We calculated the band gaps of 12 crystals that contain gallium with HSE06@PBE in GPAW, and the table collects the results. The geometries come from an earlier relaxation with PBE. The mean atomic mass was obtained from the chemical formula rather than from the calculations.

```
crystal     structure  mean atomic mass (u)  band gap (eV)
AlGaH6           Imma                 12.84           2.05
Al2GaN3          P3m1                 27.62           4.13
Al3GaPN3       P6_3mc                 27.96           2.11
GaB2P3         Cmc2_1                 30.71           0.94
GaAlN2           Pmm2                 31.18           3.67
Al3Ga2InN6         P1                 34.94           3.44
Ga3NO3           R-3m                 38.74           3.05
Sr2TaGaO6        I4/m                 52.19           5.91
Ga5AsP4           I-4                 54.74           2.10
Al2GaIn5P8       Amm2                 59.10           1.74
Ga2In2SeS3         Pm                 68.03           2.31
GaSbSe3            Cc                 85.68           1.67
```

The band gap ranges from 0.94 eV for GaB2P3 to 5.91 eV for Sr2TaGaO6. The band gap does not follow the mean atomic mass in any clear way here.